Listed here are 12 crystals that contain titanium with their net spin moments per atom. The values come from calculations with PBE, run in FLEUR MaX-R8.1. Unlike the other columns, the mean atomic mass requires no calculation beyond the formula.

\begin{tabular}{lrrr}
\hline
crystal & structure & net moment per atom (μB) & mean atomic mass (u) \\
\hline
ScTiFe2O6 & R3 & 0.90 & 30.1 \\
Li2Ti & P6\_3/mmc & 0.76 & 20.6 \\
Ti2TaNbCo12 & I4/mmm & 0.54 & 67.3 \\
Hf2TiCrN4 & P-3m1 & 0.30 & 64.1 \\
TiCo4W & F-43m & 0.28 & 77.9 \\
TiIrMo2O8 & P2/m & 0.24 & 46.7 \\
TiAlCoAg & P4mm & 0.17 & 60.4 \\
TiVO4 & Pmmm & 0.17 & 27.1 \\
Ti3VO8 & C2/m & 0.08 & 26.9 \\
Ti3Co3SiGe2 & P-6 & 0.06 & 54.9 \\
Zr2TiZn & R-3m & 0.00 & 73.9 \\
Zr2TiSi & Heusler & 0.00 & 64.6 \\
\hline
\end{tabular}

In this set, the mean atomic mass does not follow the net spin moment per atom in any recognizable way.